Table 1 gives calculated values of band gap, effective electron mass and effective hole mass for 17 crystals of space group Cm that contain sulfur. The calculations used PBEsol and were run in VASP.

| crystal | band gap (eV) | electron mass (mₑ) | hole mass (mₑ) |
|---|---|---|---|
| Mg4Zn2CdHgS8 | 1.56 | 0.2 | 0.399 |
| NaLi3S6 | 0.89 | 0.4 | 1.473 |
| Li4Nb4SO7 | 1.35 | 2.1 | 0.688 |
| MnHgS2 | 0.47 | 0.2 | 1.128 |
| BaAg2GeSeS3 | 0.32 | 0.2 | 0.470 |
| Mg5Se2S3 | 2.73 | 0.2 | 0.894 |
| Zn3Cd2SeS4 | 1.30 | 0.1 | 0.305 |
| Ge3PbS4 | 0.46 | 0.2 | 0.300 |
| Cd10Se9S | 0.50 | 0.1 | 0.144 |
| Cd6SeS5 | 0.92 | 0.1 | 0.286 |
| CsK3SeS5 | 1.19 | 0.6 | 2.203 |
| Ge2BiSbS5 | 0.32 | 0.2 | 0.319 |
| MgCd4HgSeS5 | 0.93 | 0.1 | 0.314 |
| Cd5PbTeSe3S2 | 0.65 | 0.2 | 0.649 |
| CaMnSeS | 0.53 | 0.6 | 0.501 |
| MnCdSeS | 0.87 | 0.2 | 1.122 |
| Zr3Hf3SN6O2 | 1.18 | 1.3 | 0.652 |

The effective hole mass ranges from 0.144 mₑ for Cd10Se9S to 2.203 mₑ for CsK3SeS5. Where the effective electron mass is larger, the effective hole mass is usually larger as well.

The trend does not hold for CaMnSeS relative to MnHgS2. The effective electron mass is larger for CaMnSeS (0.6 mₑ) than for MnHgS2 (0.2 mₑ). The effective hole mass of CaMnSeS (0.501 mₑ) is nonetheless smaller than that of MnHgS2 (1.128 mₑ). Another exception involves Li4Nb4SO7 and NaLi3S6. Here Li4Nb4SO7 has a larger effective electron mass, 2.1 mₑ versus 0.4 mₑ. Its effective hole mass of 0.688 mₑ is still smaller than the 1.473 mₑ of NaLi3S6.